For 12 crystals that contain antimony, the band gaps given below were obtained from G0W0@PBE calculations performed in VASP 6.6.1. The crystal structures had been relaxed beforehand with r2SCAN. The mean atomic mass follows from the formula alone and was not calculated.

```
crystal           structure  band gap (eV)  mean atomic mass (u)
Al3InSbP3              Pmm2           1.50                 51.31
Al2GaSb3               Imm2           1.34                 81.49
Al2Ga2SbP3               Pm           1.15                 51.01
Ga6SbAs3P2               Cm           0.90                 68.90
NbFeSb         half-Heusler           0.31                 90.17
Al5GaSbAs3P2             Cm           1.64                 51.09
Rb2NbSbO6             Fm-3m           3.49                 48.16
Al2Ga4SbAs3P2            Cm           1.20                 61.78
Sb2O3                 P-3m1           0.56                 58.30
Sr2YSbO6              Fm-3m           5.54                 48.19
Al2SbP                 P3m1           1.06                 51.67
Al2SbP                  R3m           1.22                 51.67
```

The band gap of Sr2YSbO6, 5.54 eV, is the largest band gap in the set. At the other end lies NbFeSb, with 0.31 eV. Crystals with a larger band gap tend to have a lower mean atomic mass. Al2GaSb3 and Al2SbP (P3m1) run counter to this trend. The band gap is 1.34 eV for Al2GaSb3 and 1.06 eV for Al2SbP (P3m1), whereas the mean atomic mass is 81.49 u and 51.67 u, so that the mean atomic mass of Al2GaSb3 is higher despite its larger band gap.